Results for crystals that contain iron: degree of spin polarisation near the Fermi level and net spin moment per atom

Below you will find degree of spin polarisation near the Fermi level and net spin moment per atom of 9 crystals that contain iron. The numbers come from PBE calculations run in ABINIT.

| crystal | degree of spin polarisation (%) | net moment per atom (μB) |
|---|---|---|
| Fe2Ni (CdI2 type) | 67 | 1.968 |
| Fe2Ni (cubic Laves) | 23 | 1.710 |
| Fe2BSb (P2_1) | 42 | 0.934 |
| Sr2Fe2O5 (P4/mmm) | 73 | 0.824 |
| TiFeO3 (Cmcm) | 100 | 0.800 |
| FeB (Cmcm) | 43 | 0.700 |
| FeGe (P2_13) | 65 | 0.571 |
| TaFePb2Se6 (Fm-3m) | 32 | 0.427 |
| FeCoB2 (Amm2) | 31 | 0.212 |

Knowing the net spin moment per atom of a crystal here tells you little about its degree of spin polarisation near the Fermi level. If we split the table, the 3 crystals that contain boron come to 39 % on average for degree of spin polarisation near the Fermi level, and the remaining ones to 60 %. Of all the crystals listed, TiFeO3 has the highest degree of spin polarisation near the Fermi level (100 %) and Fe2Ni (cubic Laves) the lowest (23 %).